Computed effective hole mass and effective electron mass of selected crystals that contain selenium

This table holds calculated effective hole mass and effective electron mass for 13 crystals that contain selenium. The calculations were done in GPAW at the LDA level. We took the crystal structures from an earlier relaxation with r2SCAN+D3(BJ). Mind that the mean atomic mass is not calculated here. It is fixed by the chemical formula.

| crystal | hole mass (mₑ) | electron mass (mₑ) | mean atomic mass (u) |
|---|---|---|---|
| Mo4TeSe3S4 (Pm) | 0.952 | 0.652 | 73 |
| SiSe2 (Ibam) | 1.334 | 0.648 | 62 |
| MoSeS (P6_3mc) | 0.838 | 0.584 | 69 |
| Hf3SeS5 (R3) | 0.718 | 0.541 | 86 |
| W3MoTe3SeS4 (Pm) | 1.202 | 0.537 | 103 |
| HfSn2SeS5 (P3m1) | 0.536 | 0.477 | 73 |
| Al8Te2Se3S3 (Cm) | 0.660 | 0.471 | 50 |
| AlSe (C2/m) | 0.436 | 0.418 | 53 |
| Sn2Se3S (P-3m1) | 0.540 | 0.325 | 84 |
| Hg4Se3S (Pm) | 0.677 | 0.300 | 134 |
| GaSe (P6_3mc) | 0.206 | 0.101 | 74 |
| GaIn3Se3S (P3m1) | 0.139 | 0.079 | 85 |
| In4Se3S (C2/m) | 0.118 | 0.073 | 91 |

- Of the crystals in the table, SiSe2 has the largest effective hole mass (1.334 mₑ) and In4Se3S the smallest (0.118 mₑ).
- As a rule, the effective electron mass is larger where the effective hole mass is larger, though the rule is not strict.
- One exception is Hg4Se3S. Its effective hole mass is larger than that of HfSn2SeS5 (0.677 mₑ against 0.536 mₑ), and still its effective electron mass, at 0.300 mₑ, is smaller than that of HfSn2SeS5, at 0.477 mₑ.